For 6 crystals that contain indium, the volume per atom and maximum atomic spin moment were computed with the unnamed plane-wave code using PBEsol. The values are collected in the table below. As for the mean atomic mass, it follows from the formula alone and is not a product of the calculations.

| crystal | volume per atom (Å³) | mean atomic mass (u) | max. spin moment of an atom (μB) |
|---|---|---|---|
| EuIn2Bi2 (P-3m1) | 31.74 | 159.9 | 6.89 |
| GdIn3 (Cu3Au type) | 24.06 | 125.4 | 6.97 |
| TbInCu (P-62m) | 20.43 | 112.4 | 5.90 |
| In3Co4Au (P-6m2) | 16.26 | 97.1 | 1.90 |
| Li4In2CoCu (R3m) | 14.65 | 47.5 | 0.30 |
| AlInCoNi (I4/mmm) | 13.25 | 64.9 | 0.62 |

The table shows a general tendency for the volume per atom to rise with the mean atomic mass, even if individual crystals depart from it. A comparison of AlInCoNi with Li4In2CoCu runs the other way. With 64.9 u against 47.5 u, the mean atomic mass of AlInCoNi is higher, while its volume per atom, 13.25 Å³ against 14.65 Å³, is smaller. A mean volume per atom of 14.72 Å³ holds for the 3 crystals that contain cobalt, and one of 25.41 Å³ for all other entries. Of the crystals listed, EuIn2Bi2 has the largest volume per atom, at 31.74 Å³, and AlInCoNi the smallest, at 13.25 Å³.